For 9 crystals that contain germanium, the table gives effective electron mass and effective hole mass as calculated with rSCAN in GPAW 26.7.0. The crystal structures come from an earlier relaxation with rev-vdW-DF2. Unlike the other columns, the mean atomic mass comes from the formula alone.

| crystal | structure | electron mass (mₑ) | hole mass (mₑ) | mean atomic mass (u) |
|---|---|---|---|---|
| Ge2BiSbTe5 | P3m1 | 0.09 | 0.054 | 123.78 |
| Ge3SnSe4 | Pm | 0.23 | 0.350 | 81.56 |
| GeSe | Pnma | 0.23 | 0.315 | 75.80 |
| Ge4Te2SeS | Pm | 0.25 | 0.203 | 82.09 |
| Ge4Se3S | Pm | 0.25 | 0.561 | 69.94 |
| Ge3SnS4 | Pm | 0.25 | 0.452 | 58.10 |
| Ge6Sn2Se5S3 | Pm | 0.28 | 0.342 | 72.76 |
| Ge3I4Br2 | P-3m1 | 0.50 | 1.375 | 98.37 |
| GeO | Pnma | 0.55 | 0.507 | 44.31 |

As a rule, where the effective hole mass is larger, the effective electron mass is larger too. Exceptions exist. For Ge3SnSe4, the effective hole mass is 0.350 mₑ and the effective electron mass 0.23 mₑ, for Ge4Te2SeS they are 0.203 mₑ and 0.25 mₑ, so the effective hole mass of Ge3SnSe4 is larger while its effective electron mass is smaller. Ge3I4Br2 has the largest effective hole mass, 1.375 mₑ, and Ge2BiSbTe5 the smallest, 0.054 mₑ.